A data brief on crystals that contain mercury: mean nearest-neighbour distance and density

The table below gives the mean nearest-neighbour distance and density of 20 crystals that contain mercury, calculated with MACE-MPA-0 in MACE. The column for mean atomic mass needs no calculation, since the formula determines it.

```
crystal,mean atomic mass (u),mean nearest-neighbour distance (Å),density (g/cm³)
Mg2ZnHgS4 (Cm),55,2.42,4.253
MnHgF4 (P-43m),55,2.04,4.735
Mg2HgSe3 (Imm2),81,2.62,4.737
Cd5HgS6 (P3m1),80,2.58,4.995
Cs2HgF4 (I4/mmm),77,2.51,5.470
Mg4HgO5 (R-3m),38,2.16,5.901
HgSn3S4 (R-3m),86,2.86,5.928
Zn2HgSe3 (Imm2),95,2.52,6.080
MnHgTe2 (P-4m2),128,2.80,6.092
ZnCd2Hg2Te5 (R3m),133,2.82,6.218
CdHgTeSe (R3m),130,2.76,6.421
ZnCd2Hg3Te6 (P1),138,2.80,6.446
Hg2GeSnSb3P (P1),124,2.59,6.518
ZnGaHgSb2 (P2/m),116,2.90,7.044
Au2HgGeS4 (I-42m),99,2.38,7.062
HgS (R3m),116,2.60,7.113
Hg3Te2Se (Imm2),156,2.78,7.396
TiAg2HgO4 (P-3m1),66,2.09,7.590
Cd2HgO3 (R-3m),79,2.18,8.273
LiHgO (P4/mmm),75,2.18,9.029
```

- In most cases, a crystal whose mean nearest-neighbour distance is larger also has a higher mean atomic mass.
- For HgSn3S4 and CdHgTeSe, the relation is reversed. The mean nearest-neighbour distance of HgSn3S4 is larger (2.86 Å against 2.76 Å), but its mean atomic mass is lower (86 u against 130 u).
- The mean nearest-neighbour distance ranges from 2.04 Å for MnHgF4 to 2.90 Å for ZnGaHgSb2.